Using PBEsol as implemented in VASP 6.6.1, the density of states near the Fermi level and net spin moment per atom were calculated for 6 crystals of space group F-43m that contain tungsten. The results are shown below.

```
crystal    DOS within 0.2 eV of the Fermi level (states/eV per atom)  net moment per atom (μB)
TaCo4W                                                         1.607                     0.118
TiCo4W                                                         1.584                     0.210
Co4WMo                                                         1.684                     0.256
BaCoWSnO6                                                      0.448                     0.300
BaMnWSiO6                                                      0.435                     0.383
TaCoW2                                                         0.800                     0.386
```

On the whole, the density of states near the Fermi level decreases as the net spin moment per atom increases. A case that runs against it is Co4WMo, whose net spin moment per atom of 0.256 μB exceeds the 0.118 μB of TaCo4W, while its density of states near the Fermi level of 1.684 states/eV per atom is higher than the value for TaCo4W, 1.607 states/eV per atom. Of the crystals in the table, Co4WMo has the highest density of states near the Fermi level, 1.684 states/eV per atom, and BaMnWSiO6 the lowest, 0.435 states/eV per atom.